Calculations with PBEsol in GPAW 26.7.0 were made for 7 crystals that contain chromium, and the maximum atomic spin moments obtained from them are listed below. The mean atomic mass was derived from the formula of each crystal rather than from the calculations.

```
crystal     structure  max. spin moment of an atom (μB)  mean atomic mass (u)
MnCr3Te4         P2/m                               3.5                  90.2
Cs2CrCl4       I4/mmm                               3.4                  65.7
CrFeI4           Cmmm                               3.2                 102.6
Cr2CdSe4       spinel                               2.8                  76.0
TiTaCrN3        P-3m1                               2.0                  53.8
CaLa2CrO6         R-3                               1.8                  46.6
Hf3Ti2CrN6         Pm                               1.8                  63.9
```

Crystals with a larger maximum atomic spin moment tended to have a higher mean atomic mass as well. One exception was MnCr3Te4: its maximum atomic spin moment was larger than that of CrFeI4 (3.5 μB against 3.2 μB), yet its mean atomic mass, 90.2 u, was lower than the 102.6 u of CrFeI4.